Crystals that contain silver: density of states near the Fermi level and formation energy

The table lists the density of states near the Fermi level and formation energy of 11 crystals that contain silver, calculated with r2SCAN-L in VASP 6.6.1.

```json
[
  {"crystal": "MgScAg2 (Heusler)", "DOS within 0.2 eV of the Fermi level (states/eV per atom)": 0.697, "formation energy (eV/atom)": -0.2228},
  {"crystal": "TiCu4Ag (F-43m)", "DOS within 0.2 eV of the Fermi level (states/eV per atom)": 0.689, "formation energy (eV/atom)": -0.0174},
  {"crystal": "AgAuPd2Sn (P3m1)", "DOS within 0.2 eV of the Fermi level (states/eV per atom)": 0.438, "formation energy (eV/atom)": -0.1797},
  {"crystal": "Al5Ag (C2/m)", "DOS within 0.2 eV of the Fermi level (states/eV per atom)": 0.364, "formation energy (eV/atom)": 0.0401},
  {"crystal": "Al4Ni3Ag (Cmmm)", "DOS within 0.2 eV of the Fermi level (states/eV per atom)": 0.325, "formation energy (eV/atom)": -0.4721},
  {"crystal": "Al2Cu3Ag (P3m1)", "DOS within 0.2 eV of the Fermi level (states/eV per atom)": 0.308, "formation energy (eV/atom)": -0.0220},
  {"crystal": "Ga2Cu3Ag (P3m1)", "DOS within 0.2 eV of the Fermi level (states/eV per atom)": 0.306, "formation energy (eV/atom)": 0.0634},
  {"crystal": "Ag3Sn (Imm2)", "DOS within 0.2 eV of the Fermi level (states/eV per atom)": 0.289, "formation energy (eV/atom)": 0.0610},
  {"crystal": "Ag3Sn (Pmmn)", "DOS within 0.2 eV of the Fermi level (states/eV per atom)": 0.276, "formation energy (eV/atom)": 0.0201},
  {"crystal": "Ag3Sn (P6_3/mmc)", "DOS within 0.2 eV of the Fermi level (states/eV per atom)": 0.271, "formation energy (eV/atom)": 0.0266},
  {"crystal": "SrAgO2 (P4/mmm)", "DOS within 0.2 eV of the Fermi level (states/eV per atom)": 0.163, "formation energy (eV/atom)": -1.6569}
]
```

MgScAg2 has the highest density of states near the Fermi level in the table, 0.697 states/eV per atom. The lowest value, 0.163 states/eV per atom, belongs to SrAgO2. No clear relation between the density of states near the Fermi level and the formation energy is apparent in the table.